Table of band gaps for crystals of space group R-3m that contain nitrogen

For this exercise we computed the band gaps of 7 crystals of space group R-3m that contain nitrogen with rSCAN, using VASP, and collected the results in the following table. Before these calculations, all structures were relaxed with a different method, PBEsol. The column with the mean atomic mass is derived from the formula and does not come from the calculations.

| crystal | mean atomic mass (u) | band gap (eV) |
|---|---|---|
| Hf3W2N5 | 97.32 | 0.0 |
| Nb5C2N3 | 53.06 | 0.0 |
| Zr6NbN7 | 52.74 | 0.0 |
| ScInN2 | 46.95 | 2.3 |
| Sc4InN5 | 36.47 | 0.8 |
| ScGaN2 | 35.67 | 1.9 |
| ScAlN2 | 24.99 | 1.2 |

If you plot the mean atomic mass against the band gap, most points follow a falling trend, so a larger band gap usually means a lower mean atomic mass. Contrary to this tendency, ScInN2 has a larger band gap than ScAlN2 (2.3 eV against 1.2 eV), while its mean atomic mass is higher (46.95 u against 24.99 u).

If we follow one element down its group of the periodic table, keeping the rest fixed, the band gap rises at each step: ScAlN2 1.2 eV, ScGaN2 1.9 eV, ScInN2 2.3 eV. Averaged over the 4 crystals that contain scandium, the band gap comes to 1.5 eV, compared with 0.0 eV for the rest of the table.